### Calculated effective electron mass and density of crystals that contain zirconium

We used VASP 6.6.1 with r2SCAN to calculate the effective electron mass and density of 9 crystals that contain zirconium. The table shows the values.

<table>
<tr><th>crystal</th><th>structure</th><th>electron mass (mₑ)</th><th>density (g/cm³)</th></tr>
<tr><td>Zr7As4O8</td><td>P-1</td><td>1.121</td><td>5.55</td></tr>
<tr><td>NaLaZr2O6</td><td>Imm2</td><td>1.011</td><td>5.41</td></tr>
<tr><td>Ba3Zr2TiO9</td><td>P4/mmm</td><td>0.774</td><td>6.12</td></tr>
<tr><td>CaZrO3</td><td>P4mm</td><td>0.677</td><td>4.19</td></tr>
<tr><td>ZrHf2GeO8</td><td>C2/m</td><td>0.651</td><td>7.67</td></tr>
<tr><td>Zr2SiSnO8</td><td>Imm2</td><td>0.572</td><td>5.56</td></tr>
<tr><td>KLaZrSnO6</td><td>P-42c</td><td>0.566</td><td>5.91</td></tr>
<tr><td>ZrSn2Pb3O9</td><td>Amm2</td><td>0.460</td><td>8.58</td></tr>
<tr><td>ZrSn2Pb3O9</td><td>P4/mmm</td><td>0.359</td><td>8.73</td></tr>
</table>

The effective electron mass tends to be smaller in crystals whose density is higher. Zr7As4O8 and CaZrO3 go against this tendency. The density of Zr7As4O8 is higher (5.55 g/cm³ against 4.19 g/cm³), yet its effective electron mass is larger (1.121 mₑ against 0.677 mₑ). The density of Zr7As4O8 (5.55 g/cm³) is close to that of Zr2SiSnO8 (5.56 g/cm³). The effective electron mass, however, is 1.121 mₑ for Zr7As4O8 and 0.572 mₑ for Zr2SiSnO8.